**Calculated maximum shift of a host atom, defect formation energy and outward shift of the neighbours for point defects in crystals that contain aluminium**

I ran PET-OMAD-S calculations in UPET for 17 point defects in crystals that contain aluminium and collected their maximum shift of a host atom, defect formation energy and outward shift of the neighbours in the table below.

| crystal | crystal structure | defect | max. shift of a host atom (Å) | defect formation energy (eV) | mean outward shift of neighbours (Å) |
|---|---|---|---|---|---|
| AlGaPN | Pmm2 | Al vacancy, cell of 31 atoms | 0.622 | 3.7 | 0.3 |
| AlInBiAs | Pmm2 | In-on-Al antisite, cell of 32 atoms | 0.152 | 0.1 | 0.1 |
| ScAlN2 | P3m1 | Sc-on-Al antisite, cell of 36 atoms | 0.169 | -1.0 | 0.1 |
| AlGaAsN | P3m1 | Ga-on-Al antisite (4-fold site), cell of 32 atoms | 0.037 | 0.2 | 0.0 |
| TaNbAl6 | C2/m | Nb-on-Al antisite (next to 8 Al, 3 Nb and 1 Ta), cell of 24 atoms | 0.049 | 1.3 | 0.0 |
| Al3In3Sb5As | Pm | In-on-Sb antisite (site 2 of 5), cell of 24 atoms | 0.097 | 1.4 | 0.0 |
| YAl3 | P6_3/mmc | Al vacancy, cell of 23 atoms | 0.064 | 0.8 | 0.0 |
| Nb2AlC | P6_3/mmc | Al vacancy, cell of 31 atoms | 0.065 | 2.7 | 0.0 |
| Al2CuPt | P4/mmm | Cu-on-Pt antisite, cell of 32 atoms | 0.048 | 1.5 | 0.0 |
| NaAlSi | P4/nmm | Al-on-Si antisite, cell of 24 atoms | 0.086 | 0.8 | 0.0 |
| TiNbAl12W2 | I4/mmm | Al vacancy (next to 8 Al, 1 Nb, 1 Ti and 2 W), cell of 31 atoms | 0.130 | 1.6 | 0.0 |
| ZrAl3 | I4/mmm | Zr vacancy, cell of 31 atoms | 0.141 | 0.7 | -0.1 |
| Al3In3Sb4P2 | P3m1 | Al-on-In antisite (site 1 of 3), cell of 36 atoms | 0.179 | -0.2 | -0.1 |
| Al6GaSb2As5 | R3m | As-on-Sb antisite (next to 4 Al), cell of 42 atoms | 0.151 | -0.8 | -0.1 |
| CaAl2Si2 | P-3m1 | Al-on-Ca antisite, +1% biaxial strain in the (0001) plane, cell of 30 atoms | 0.163 | 2.6 | -0.2 |
| AlBSb2 | R3m | Al vacancy, cell of 27 atoms | 0.434 | 0.7 | -0.3 |
| InAlSb2 | P-4m2 | Al vacancy, cell of 31 atoms | 0.425 | 2.1 | -0.4 |

In this set, knowing the defect formation energy of a crystal tells me little about its maximum shift of a host atom. Mean defect formation energy: 0.2 eV for the 4 crystals that contain arsenic, 1.3 eV for the others. I get the highest defect formation energy for the Al vacancy in AlGaPN, at 3.7 eV, and the lowest defect formation energy for the Sc-on-Al antisite in ScAlN2, at -1.0 eV.

I treat the defects as neutral and take the energies for exchange of atoms with the pure elements.